## Computed surface energy and mean nearest-neighbour distance for films that contain silver

The table below lists the surface energy and mean nearest-neighbour distance of 13 films that contain silver, all calculated with PET-OMat-S in UPET.

| crystal | crystal structure | film | surface energy (J/m²) | mean nearest-neighbour distance (Å) |
|---|---|---|---|---|
| TiAg(100) | P4/nmm | 8.6 Å | 1.5 | 2.7791 |
| AgPt(11-20) | WC type | 7.0 Å | 1.4 | 2.7098 |
| NiAg(11-20) | WC type | 5.5 Å | 1.2 | 2.4913 |
| AgAu3(010) | C2/m | 5.7 Å | 0.9 | 2.7984 |
| AgP2(001) | P2_1/c | 14.5 Å | 0.8 | 2.2812 |
| NiAg2Sn(100) | P4/nmm | 6.3 Å | 0.8 | 2.6719 |
| InAgO2(11-20) | R-3m | 9.9 Å | 0.8 | 2.0991 |
| Ag5Au4(110) | I4/mmm | 18.3 Å | 0.8 | 2.9117 |
| MgTiTlAg(110) | F-43m | 9.6 Å | 0.7 | 2.8544 |
| InCuAgPd(11-20) | P3m1 | 6.1 Å | 0.7 | 2.6074 |
| CuAgAu2Sn2(100) | Immm | 4.0 Å | 0.6 | 2.6888 |
| InAg3(100) | C2/m | 15.1 Å | 0.6 | 2.9121 |
| LiAg2(0001) | P-3m1 | 13.6 Å | 0.5 | 2.7526 |

No crystal here has a surface energy above that of TiAg(100), 1.5 J/m², and none falls below that of LiAg2(0001), 0.5 J/m². The mean nearest-neighbour distances scatter without a clear trend when we order the crystals by surface energy.